## Calculated volume per atom and Fermi velocity of crystals of the CsCl type

r2SCAN calculations in VASP 6.6.1 give the volume per atom and Fermi velocity shown below for 13 crystals of the CsCl type.

\begin{tabular}{lrr}
\hline
crystal & volume per atom (Å³) & mean Fermi velocity (×10⁵ m/s) \\
\hline
TmHg & 25.089 & 1.1 \\
NbAg & 17.828 & 3.5 \\
AgRu & 15.313 & 3.6 \\
ThSi & 24.065 & 3.8 \\
NbCu & 15.023 & 4.0 \\
PtRu & 14.787 & 4.2 \\
AuPd & 16.333 & 4.6 \\
PdPt & 15.241 & 5.4 \\
NbCo & 14.598 & 5.4 \\
HgTe & 27.270 & 7.6 \\
InS & 20.558 & 11.2 \\
AgSn & 22.087 & 12.8 \\
GeSb & 22.658 & 14.8 \\
\hline
\end{tabular}

Of all entries, HgTe has the largest volume per atom, at 27.270 Å³, and NbCo the smallest, at 14.598 Å³. No clear link between the Fermi velocity and the volume per atom appears here. For the 3 entries that contain niobium, the mean volume per atom comes to 15.816 Å³, compared with 20.340 Å³ for the rest.